Calculations were carried out with Quantum ESPRESSO at the PBE level for 13 crystals of space group R3m. The shear modulus and maximum zone-centre phonon frequency without LO shift obtained are listed below.

| crystal | shear modulus (GPa) | max. phonon at Γ, no LO shift (cm⁻¹) |
|---|---|---|
| B2PN | 182.5 | 969.5 |
| Sc2AlGaN4 | 127.6 | 688.6 |
| Y2ScAlN4 | 101.8 | 625.8 |
| ZnSiN2 | 90.1 | 987.6 |
| AlInO3 | 86.5 | 632.2 |
| MgGeN2 | 68.5 | 797.0 |
| ScInN2 | 46.8 | 566.0 |
| Al5As3P2 | 42.7 | 441.4 |
| AlInCdO4 | 39.6 | 650.3 |
| Al2SbAs | 33.3 | 345.8 |
| SiGeSn2 | 32.1 | 352.1 |
| ZnAlInS4 | 27.4 | 443.2 |
| Cd2TeSe | 13.9 | 163.6 |

Among the crystals listed, the maximum zone-centre phonon frequency without LO shift is highest for ZnSiN2, at 987.6 cm⁻¹, and lowest for Cd2TeSe, at 163.6 cm⁻¹. Where the maximum zone-centre phonon frequency without LO shift is higher, the shear modulus is mostly higher too. A departure from this tendency is seen for MgGeN2 and Y2ScAlN4. Although the maximum zone-centre phonon frequency without LO shift of MgGeN2 (797.0 cm⁻¹) is higher than that of Y2ScAlN4 (625.8 cm⁻¹), its shear modulus is lower, at 68.5 GPa against 101.8 GPa. For the 6 entries that contain nitrogen, the maximum zone-centre phonon frequency without LO shift averages 772.4 cm⁻¹. The remaining entries average 432.7 cm⁻¹. For B2PN and ZnSiN2, the maximum zone-centre phonon frequency without LO shift is nearly identical (969.5 cm⁻¹ and 987.6 cm⁻¹), but the shear modulus differs markedly (182.5 GPa and 90.1 GPa).